For 11 crystals that contain titanium, we calculated the density, volume per atom and effective electron mass with LDA, using CP2K 2026.2. The results are given below. Compared with measurement, LDA usually gives slightly smaller volumes and hence slightly higher densities. Calculations of this kind do not show whether all of these crystals can be made, and some exist only on paper.

\begin{tabular}{lrrrr}
\hline
crystal & structure & density (g/cm³) & volume per atom (Å³) & electron mass (mₑ) \\
\hline
TiZnCdSnO6 & R3 & 6.5 & 11.2 & 0.383 \\
ZrTiGe2O6 & I4mm & 5.0 & 12.7 & 0.424 \\
TiHgO3 & Imma & 8.9 & 11.0 & 0.435 \\
ZrTi3O8 & P-4m2 & 4.3 & 11.7 & 0.594 \\
Ti2SiPbO8 & P3m1 & 2.7 & 23.3 & 0.728 \\
ZrTiO4 & Pmmn & 5.6 & 10.1 & 0.845 \\
Cs2TiAg2Se4 & P4\_2/mcm & 5.5 & 28.2 & 0.865 \\
Ti2N2O & Cmc2\_1 & 2.9 & 15.8 & 0.899 \\
KLaTi2O6 & I-42m & 5.4 & 11.4 & 0.923 \\
ZrTi3O8 & Pm & 3.0 & 16.8 & 1.622 \\
Zr2TiSi3O12 & P2 & 3.1 & 15.1 & 1.904 \\
\hline
\end{tabular}

Where the density is higher, the volume per atom is usually smaller. The trend does not hold for Cs2TiAg2Se4 and Zr2TiSi3O12. Although the density of Cs2TiAg2Se4 is higher (5.5 g/cm³ compared with 3.1 g/cm³), its volume per atom is larger, at 28.2 Å³ against 15.1 Å³. Although Cs2TiAg2Se4 has the larger volume per atom, its mean atomic mass of 93.9 u, compared with 28.1 u for Zr2TiSi3O12, gives it the higher density.